A table of volume per atom and density for crystals of space group P6/mmm that contain silicon

For this table we took 12 crystals of space group P6/mmm that contain silicon and ran PBE calculations in VASP 6.6.1 to get their volume per atom and density. The mean atomic mass was simply worked out from each formula and was not part of the calculated results.

| crystal | volume per atom (Å³) | density (g/cm³) | mean atomic mass (u) |
|---|---|---|---|
| Si3B | 23.25 | 1.70 | 23.8 |
| Si2TeS3 | 19.09 | 4.06 | 46.7 |
| HfSi2B2 | 20.38 | 4.18 | 51.3 |
| Y2SiO | 22.53 | 4.09 | 55.5 |
| SiGe4 | 18.78 | 5.63 | 63.7 |
| Ru4Si3 | 16.75 | 6.92 | 69.8 |
| Si3Bi | 21.62 | 5.63 | 73.3 |
| TaSi2 | 14.93 | 8.79 | 79.0 |
| WSiGe4 | 17.12 | 8.12 | 83.7 |
| Ta2Si2O | 18.54 | 7.78 | 86.8 |
| ZrRu4Si | 15.33 | 9.45 | 87.3 |
| W3Si2 | 19.13 | 10.55 | 121.5 |

Crystals whose volume per atom was larger usually had a density that was lower, with some exceptions. An exception we marked was W3Si2. Its volume per atom of 19.13 Å³ was larger than the 16.75 Å³ of Ru4Si3, but its density of 10.55 g/cm³ came out higher than the 6.92 g/cm³ of Ru4Si3. Although W3Si2 had the larger volume per atom, it was the denser of the two. Its atoms weighed 121.5 u on average, while those of Ru4Si3 weighed 69.8 u, and that accounted for the difference. Looking down the volume per atom column, Si3B came out on top with 23.25 Å³, while TaSi2 was at the other end with 14.93 Å³.